## Summary of calculated bulk modulus, lattice parameter c and volume per atom in crystals with the wurtzite structure

Below are 10 crystals with the wurtzite structure with their bulk modulus, lattice parameter c and volume per atom, each calculated with r2SCAN+D3(BJ) using GPAW.

```
crystal  bulk modulus (GPa)   c (Å)  volume per atom (Å³)
CdSe                     54  7.0359                 28.30
InP                      71  6.8067                 25.31
BP                      173  5.2776                 11.55
CdS                      63  6.7300                 24.97
AlP                      93  6.3310                 20.35
GaP                      93  6.3402                 20.30
ZnSe                     68  6.5205                 22.20
GaAs                     77  6.5699                 22.57
AlAs                     79  6.5661                 22.65
AlN                     216  4.9689                 10.35
```

The volume per atom spans from 10.35 Å³ for AlN to 28.30 Å³ for CdSe. If you sort the crystals by volume per atom, the lattice parameter c mostly increases along with it, though a few crystals break the pattern. One exception is AlP, with a volume per atom of 20.35 Å³ and a lattice parameter c of 6.3310 Å, compared with GaP, with a volume per atom of 20.30 Å³ and a lattice parameter c of 6.3402 Å. Its volume per atom is larger, but its lattice parameter c is smaller.